## Calculated minimum direct gaps of crystals of space group P3m1 that contain arsenic

The values in the table below are the minimum direct gaps of 19 crystals of space group P3m1 that contain arsenic, calculated with HSE06 using PySCF 2.15.1. The geometries come from an earlier relaxation with PBEsol, not from these calculations. I included the mean atomic mass, though it comes from the formula alone and not from the calculations.

```
crystal    mean atomic mass (u)  minimum direct gap (eV)
In3As2P                      88                      0.5
AlIn2As2P                    73                      1.2
Al3As2P                      44                      3.0
Ga3As2P                      65                      1.5
Al4SbAs3                     57                      1.2
Ga3AsP2                      58                      2.0
Al4Sb3As                     69                      0.9
Ga2AsP                       61                      1.6
In2AsP                       84                      0.7
Al2InAs3                     66                      1.6
Al3AsP2                      36                      3.2
AlIn2As3                     80                      0.9
Ag2PbAsI                    125                      1.0
AlGaSbAs                     73                      0.8
Al4AsP3                      34                      2.8
AlGa3AsP3                    50                      1.8
Al2AsP                       40                      2.7
Al4Sb2AsP                    57                      0.9
AlIn3AsP3                    67                      1.3
```

Of all the crystals in the table, Al3AsP2 has the largest minimum direct gap, at 3.2 eV, while In3As2P has the smallest, at 0.5 eV. The mean atomic mass tends to move opposite to the minimum direct gap, in the sense that crystals whose minimum direct gap is larger mostly have a lower mean atomic mass. Not every pair fits, though. AlIn3AsP3 has a minimum direct gap of 1.3 eV and Al4Sb2AsP one of 0.9 eV, so AlIn3AsP3 is the one with the larger minimum direct gap, and still its mean atomic mass of 67 u is higher than the 57 u of Al4Sb2AsP. A further case is Al2InAs3 set against Al4SbAs3. Even though the minimum direct gap of Al2InAs3 (1.6 eV) is larger than that of Al4SbAs3 (1.2 eV), its mean atomic mass is higher, at 66 u compared with 57 u for Al4SbAs3. Among the crystals that contain antimony, of which there are 4, the mean minimum direct gap comes to 0.9 eV. The other crystals have a mean of 1.7 eV.